### Crystals of three elements: minimum direct gaps

The minimum direct gaps given here for 10 crystals of three elements are computed values. They come from LDA calculations carried out with VASP. All calculations start from structures that PBE had already relaxed. The mean atomic mass is given for reference. It is obtained from the formula, not from the calculations.

```
crystal   structure  mean atomic mass (u)  minimum direct gap (eV)
Zr4SeS7         R3m                 55.69                    0.263
Zr3HfSe8      P-42m                 90.33                    0.371
CaMg2Bi2      P-3m1                101.33                    0.376
Cd3SeS2        P3m1                 80.05                    0.412
Zn2SeS          R3m                 60.45                    1.145
WPbO4        I4_1/a                 75.84                    3.377
ZrHfO4         Pmmn                 55.62                    4.094
MgSiO3         C2/c                 20.08                    4.456
MgSiO3       P2_1/c                 20.08                    4.496
Ba3CaF8       Pm-3m                 50.34                    5.842
```

There is an inverse tendency between minimum direct gap and mean atomic mass. Crystals with a larger minimum direct gap mostly show a lower mean atomic mass. Compare Cd3SeS2 with Zr4SeS7. The minimum direct gap is 0.412 eV for Cd3SeS2 and 0.263 eV for Zr4SeS7. The mean atomic mass, however, is 80.05 u for Cd3SeS2 and 55.69 u for Zr4SeS7, so that of Cd3SeS2 is higher.